For 15 hafnium vacancies, the density of states near the Fermi level, outward shift of the neighbours and defect formation energy were calculated with PBE in VASP 6.6.1, and the results are collected below.

| crystal | crystal structure | defect | DOS within 0.4 eV of the Fermi level (states/eV per atom) | mean outward shift of neighbours (Å) | defect formation energy (eV) |
|---|---|---|---|---|---|
| Zr2HfTiN4 | P4/mmm | Hf vacancy, cell of 31 atoms | 0.37 | 0.06 | 3.002 |
| Hf4TiN5 | R-3m | Hf vacancy (site 2 of 2), cell of 29 atoms | 0.25 | 0.08 | 2.171 |
| Hf3Ti2NbN6 | Amm2 | Hf vacancy (site 1 of 3), cell of 23 atoms | 0.33 | 0.08 | 3.976 |
| Hf3N2 | R-3m | Hf vacancy (3-fold site), cell of 34 atoms | 0.46 | 0.08 | 1.390 |
| HfTiN2 | P4/mmm | Hf vacancy, cell of 31 atoms | 0.38 | 0.02 | 3.096 |
| HfPd2 | I4/mmm | Hf vacancy, +2.4% biaxial strain in the (001) plane, cell of 26 atoms | 0.62 | 0.02 | 2.047 |
| Hf2TiN3 | C2/m | Hf vacancy (site 1 of 2), cell of 35 atoms | 0.34 | 0.07 | 1.997 |
| ZrHf | WC type | Hf vacancy, cell of 35 atoms | 1.05 | -0.01 | 2.218 |
| HfN | NiAs type | Hf vacancy, −3% biaxial strain in the (0001) plane, cell of 35 atoms | 0.27 | 0.07 | 3.050 |
| ZrHfW4 | F-43m | Hf vacancy, cell of 23 atoms | 0.75 | 0.00 | 6.300 |
| BaHfFe2Si2 | P4mm | Hf vacancy, cell of 23 atoms | 0.88 | -0.02 | 2.190 |
| HfTiCN | R3m | Hf vacancy, cell of 27 atoms | 0.20 | 0.09 | 5.200 |
| Hf2Ta3C5 | R-3m | Hf vacancy, cell of 29 atoms | 0.29 | 0.09 | 7.384 |
| HfSi | Pnma | Hf vacancy, cell of 31 atoms | 0.37 | -0.08 | 3.453 |
| Hf2TiCN2 | P-3m1 | Hf vacancy, cell of 23 atoms | 0.28 | 0.09 | 5.299 |

The density of states near the Fermi level ranges from 0.20 states/eV per atom for the Hf vacancy in HfTiCN up to 1.05 states/eV per atom for the Hf vacancy in ZrHf. On the whole, the outward shift of the neighbours is smaller where the density of states near the Fermi level is higher, although the rule is not strict. One exception is the Hf vacancy in HfPd2, which has a higher density of states near the Fermi level than the Hf vacancy in HfSi (0.62 states/eV per atom against 0.37 states/eV per atom) but a larger outward shift of the neighbours (0.02 Å against -0.08 Å). The defect energies are for neutral defects, with atoms exchanged with the pure elements.